**Crystals that contain barium: calculated band gaps**

Calculated values only: band gaps of 15 crystals that contain barium, obtained with ABINIT at the PBE level. Geometries come from an earlier relaxation with PBEsol. Mean atomic mass follows from the chemical formula alone and is given for comparison.

| crystal | mean atomic mass (u) | band gap (eV) |
|---|---|---|
| BaNbPt4 (F-43m) | 168 | 0.000 |
| BaZrPt4 (F-43m) | 168 | 0.000 |
| Ba2HfTe4 (I4/mmm) | 138 | 0.000 |
| BaICl (half-Heusler) | 100 | 4.494 |
| BaBr2 (Pnma) | 99 | 4.231 |
| Ba3Lu2S6 (I4/mmm) | 87 | 1.526 |
| BaAg2O2 (I4_1/amd) | 77 | 1.884 |
| Ba4HfO6 (R-3c) | 75 | 3.149 |
| Ba2ZrPbO6 (P4/mmm) | 67 | 0.520 |
| BaGe2PbO6 (P4/mmm) | 59 | 0.000 |
| Ba2NbSnO6 (P4/mmm) | 58 | 0.000 |
| BaSrSi4 (P2/m) | 56 | 0.000 |
| Ba2YNbO6 (Fm-3m) | 55 | 3.077 |
| BaTi2SnO6 (Fm-3m) | 45 | 1.508 |
| BaSrTi2O6 (Fm-3m) | 42 | 1.899 |

For these entries, mean atomic mass and band gap appear unrelated. BaSrSi4 and Ba2YNbO6 have nearly the same mean atomic mass (56 u and 55 u) but clearly different band gaps: 0.000 eV and 3.077 eV.

Measured band gaps are usually larger than those from PBE.